**The mean nearest-neighbour distance and surface energy of films with (001) faces that contain iron**

Calculations with EAM in LAMMPS 22 Jul 2025 yield the mean nearest-neighbour distance and surface energy of the 12 films with (001) faces that contain iron in the table.

| crystal | crystal structure | film | mean nearest-neighbour distance (Å) | surface energy (J/m²) |
|---|---|---|---|---|
| Fe3Ni2(001) | C2/m | 5.5 Å | 2.4363 | 1.97 |
| FeCo(001) | Imma | 11.9 Å | 2.4366 | 1.77 |
| Fe2CoPt(001) | Cmcm | 4.1 Å | 2.4703 | 2.32 |
| Fe3Co2(001) | I4/mmm | 7.0 Å | 2.4541 | 1.81 |
| Fe2CoNi(001) | Cmcm | 6.2 Å | 2.4326 | 1.67 |
| Fe(001) | bcc | 15.6 Å | 2.4865 | 2.46 |
| FeCo4Ni4(001) | I4/mmm | 3.5 Å | 2.4854 | 1.99 |
| FeNi2(001) | P2/m | 12.1 Å | 2.4377 | 1.72 |
| FeCo2(001) | I4/mmm | 10.6 Å | 2.4837 | 2.00 |
| Fe4Co(001) | I4/mmm | 14.1 Å | 2.4628 | 1.66 |
| Fe2Co(001) | Fmmm | 5.9 Å | 2.4603 | 1.53 |
| FeMo2(001) | Fmmm | 19.3 Å | 2.5741 | 2.41 |

The mean nearest-neighbour distance and the surface energy tend to increase together across the table. An exception is Fe4Co(001): its mean nearest-neighbour distance is larger than that of Fe3Ni2(001) (2.4628 Å against 2.4363 Å), yet its surface energy is lower (1.66 J/m² against 1.97 J/m²). The surface energy ranges from 1.53 J/m² for Fe2Co(001) to 2.46 J/m² for Fe(001).